Films that contain zirconium: calculated density of states near the Fermi level and work function

The table below lists the density of states near the Fermi level and work function of 9 films that contain zirconium, calculated with RPBE in VASP. The geometries had been optimized with PBE prior to the calculations reported here.

| crystal | crystal structure | film | DOS within 0.2 eV of the Fermi level (states/eV per atom) | work function (eV) |
|---|---|---|---|---|
| ZrTiSi4(110) | F222 | 6.4 Å | 0.52 | 3.84 |
| Zr4CoAu(100) | I422 | 13.3 Å | 1.30 | 3.02 |
| ZrNbSiB(11-20) | R3m | 6.8 Å | 0.76 | 3.90 |
| ZrTiSi2(010) | Pmc2_1 | 15.5 Å | 0.64 | 3.63 |
| ZrC(001) | rock salt | 11.8 Å | 0.16 | 3.91 |
| Zr2CN(110) | P4/mmm | 4.7 Å | 0.31 | 2.37 |
| ZrTiCS(11-20) | R3m | 8.4 Å | 0.53 | 3.26 |
| ZrTi2N3(110) | I4/mmm | 8.8 Å | 0.52 | 2.29 |
| ZrHfCN(11-20) | R3m | 9.8 Å | 0.39 | 3.00 |

With 3.91 eV, the work function of ZrC(001) is the largest in the table. That of ZrTi2N3(110), 2.29 eV, is the smallest. Within this set, the density of states near the Fermi level does not follow the work function in any clear way.